## The density and volume per atom of crystals of space group P-4m2 that contain carbon

Listed below are 7 crystals of space group P-4m2 that contain carbon together with their density and volume per atom, as calculated with MACE-MPA-0 using MACE 0.3.16. The mean atomic mass requires no calculation, since it is determined by the formula alone.

```
crystal       mean atomic mass (u)  density (g/cm³)  volume per atom (Å³)
Sc2In2CdHgC4                    68              6.4                  17.6
Sr3Zr3In2C2                     79              5.5                  24.1
Mn3SnC                          59              7.9                  12.4
Ca3Zr3In2C2                     65              5.0                  21.5
Mn3Zn2Cr3C2                     48              6.8                  11.7
Ba3Zr3In2C2                     94              5.8                  26.8
Zr3Ti3In2C2                     67              6.5                  17.2
```

Crystals with a higher mean atomic mass tend to have a larger volume per atom as well. The comparison of Sc2In2CdHgC4 with Ca3Zr3In2C2 departs from the trend: the mean atomic mass is 68 u for Sc2In2CdHgC4 and 65 u for Ca3Zr3In2C2, but the volume per atom is 17.6 Å³ and 21.5 Å³, so Sc2In2CdHgC4 has the smaller value. When one element is exchanged for the next member further down its group, as in Ca3Zr3In2C2 21.5 Å³, Sr3Zr3In2C2 24.1 Å³, Ba3Zr3In2C2 26.8 Å³, the volume per atom grows each time. Averaged over the 4 crystals that contain zirconium, the volume per atom is 22.4 Å³. For the remaining crystals the mean is 13.9 Å³.